Crystals with the rock-salt structure and their Fermi velocity and degree of spin polarisation near the Fermi level

We worked through 14 crystals with the rock-salt structure in FLEUR, computing the Fermi velocity and degree of spin polarisation near the Fermi level of each with PBEsol, and the results went into the table below. The structures we used had already been relaxed with PBE, a different method from the one used here.

```
crystal  mean Fermi velocity (×10⁵ m/s)  degree of spin polarisation (%)
TbTe                               0.54                               94
CrN                                2.16                               69
FeN                                2.95                               49
HoS                                0.32                               97
TbO                                0.81                               91
MnTe                               5.27                               19
CoO                                1.11                               81
TbS                                0.62                               94
HoAs                               0.30                               97
TbSe                               0.57                               94
ErS                                0.31                               98
NdS                                0.38                               96
SmO                                0.56                               96
ErAs                               0.40                               96
```

- Crystals whose degree of spin polarisation near the Fermi level was higher usually had a Fermi velocity that was lower, with some exceptions.
- An exception we marked was ErS. Its degree of spin polarisation near the Fermi level of 98 % was higher than the 97 % of HoAs, but its Fermi velocity of 0.31 ×10⁵ m/s came out higher than the 0.30 ×10⁵ m/s of HoAs.
- MnTe stood out with the highest Fermi velocity of the set, 5.27 ×10⁵ m/s, and HoAs with the lowest Fermi velocity, 0.30 ×10⁵ m/s.
- Down the group, TbO 0.81 ×10⁵ m/s, TbS 0.62 ×10⁵ m/s, TbSe 0.57 ×10⁵ m/s, TbTe 0.54 ×10⁵ m/s, each step gave a smaller value of Fermi velocity than the one before.